**Films that contain arsenic: computed minimum direct gap, electron affinity and ionisation energy**

The table summarizes the minimum direct gap, electron affinity and ionisation energy computed for 8 films that contain arsenic, using the WC method as implemented in SIESTA 5.4.2. Prior to these calculations, all structures were relaxed with r2SCAN.

\begin{tabular}{lrrrrr}
\hline
crystal & crystal structure & film & minimum direct gap (eV) & electron affinity (eV) & ionisation energy (eV) \\
\hline
ZnSnAsP(010) & Cc & 4.1 Å & 1.332 & 4.152 & 5.2 \\
GaIn4As5(100) & I-4 & 9.5 Å & 0.902 & 3.689 & 4.5 \\
In2AsP(11-20) & R3m & 8.5 Å & 1.178 & 3.816 & 5.0 \\
GaAs(001) & Pa-3 & 6.9 Å & 1.675 & 3.859 & 5.2 \\
CuPbAsO4(001) & P-1 & 15.0 Å & 1.643 & 4.733 & 6.4 \\
AlIn2SbAs2(100) & Imm2 & 4.3 Å & 1.433 & 3.635 & 5.1 \\
In5As4P(11-20) & R3m & 6.4 Å & 0.804 & 4.429 & 5.0 \\
AlGa2As3(11-20) & P3m1 & 4.0 Å & 1.911 & 3.532 & 5.3 \\
\hline
\end{tabular}

The largest minimum direct gap is found for AlGa2As3(11-20) (1.911 eV), the smallest for In5As4P(11-20) (0.804 eV). A higher ionisation energy is generally accompanied by a larger minimum direct gap, although the trend is not strict. One counterexample is found in ZnSnAsP(010), whose ionisation energy is higher than that of AlIn2SbAs2(100) (5.2 eV against 5.1 eV) while its minimum direct gap is smaller (1.332 eV against 1.433 eV).